The lattice parameter a and maximum zone-centre phonon frequency without LO shift shown below were computed for 7 crystals of space group R-3c that contain tin using PBEsol in the unnamed code.

```
crystal	a (Å)	max. phonon at Γ, no LO shift (cm⁻¹)
AgAu2Sn3	7.498	182
CuAu2Sn3	7.432	207
Au2PdSn3	7.281	181
NiAu2Sn3	7.245	199
CuPd2Sn3	7.092	229
Ni2CuSn3	6.899	259
SrSnO3	5.754	733
```

The largest lattice parameter a in the table belongs to AgAu2Sn3 (7.498 Å), and the smallest to SrSnO3 (5.754 Å). A higher maximum zone-centre phonon frequency without LO shift generally goes along with a smaller lattice parameter a in this set. Not every pair follows this pattern. Although AgAu2Sn3 has a higher maximum zone-centre phonon frequency without LO shift than Au2PdSn3, 182 cm⁻¹ versus 181 cm⁻¹, its lattice parameter a of 7.498 Å is larger than that of Au2PdSn3, which is 7.281 Å. Averaged over the 4 crystals that contain gold, the lattice parameter a is 7.364 Å, while the remaining crystals average 6.582 Å.